Films with (11-20) faces: ionisation energy and band gap

Calculations with HSE06 in the unnamed plane-wave code provided the ionisation energy and band gap for the 7 films with (11-20) faces in the following table. Geometries come from an earlier relaxation with PBE.

| crystal | crystal structure | film | ionisation energy (eV) | band gap (eV) |
|---|---|---|---|---|
| Y3In2N5(11-20) | R-3m | 6.9 Å | 4.1 | 1.41 |
| AlInCu2O4(11-20) | P-3m1 | 4.7 Å | 5.2 | 1.46 |
| InCuO2(11-20) | R-3m | 5.0 Å | 5.2 | 1.36 |
| In4CdAs4S(11-20) | R3m | 8.7 Å | 5.4 | 1.46 |
| ZnAlInO4(11-20) | R3m | 8.2 Å | 7.0 | 3.16 |
| KBrO3(11-20) | R3m | 9.1 Å | 7.5 | 5.89 |
| AlInO3(11-20) | R3c | 10.4 Å | 7.6 | 3.21 |

There is a tendency for the band gap to be larger where the ionisation energy is higher. For InCuO2(11-20) and Y3In2N5(11-20), the tendency is reversed. Although InCuO2(11-20) has the higher ionisation energy (5.2 eV against 4.1 eV), its band gap of 1.36 eV is smaller than that of Y3In2N5(11-20), 1.41 eV. With almost equal ionisation energy, 7.5 eV for KBrO3(11-20) and 7.6 eV for AlInO3(11-20), the two differ clearly in band gap: 5.89 eV against 3.21 eV.